### Table of density of states near the Fermi level and density for crystals that contain silicon

The table below lists 8 crystals that contain silicon with their density of states near the Fermi level and density, all calculated with AM05 in VASP.

```
crystal	structure	DOS within 0.2 eV of the Fermi level (states/eV per atom)	density (g/cm³)
Ti3Co3Si2Ge	P-62m	0.75	6.472
Cr3Si	Pm-3n	0.68	6.932
Co2SiGe	P4/mmm	0.60	8.114
Ti3Pd3Si2Ge	P-62m	0.54	7.393
Ni2Si	P-62m	0.36	7.580
Cu2Si	P-62m	0.21	7.205
Pd2Si	P-62m	0.20	9.666
Pt2Si	P-62m	0.19	16.242
```

The density of states near the Fermi level and the density mostly move in opposite directions here. A crystal with a higher density of states near the Fermi level usually has a lower density. The trend does not hold for Co2SiGe and Cu2Si. The density of states near the Fermi level is 0.60 states/eV per atom for Co2SiGe and 0.21 states/eV per atom for Cu2Si, while the density is 8.114 g/cm³ for Co2SiGe, which is higher than the 7.205 g/cm³ of Cu2Si. We can follow one group of the periodic table in the series Ni2Si 0.36 states/eV per atom, Pd2Si 0.20 states/eV per atom, Pt2Si 0.19 states/eV per atom. With each step down, the density of states near the Fermi level drops.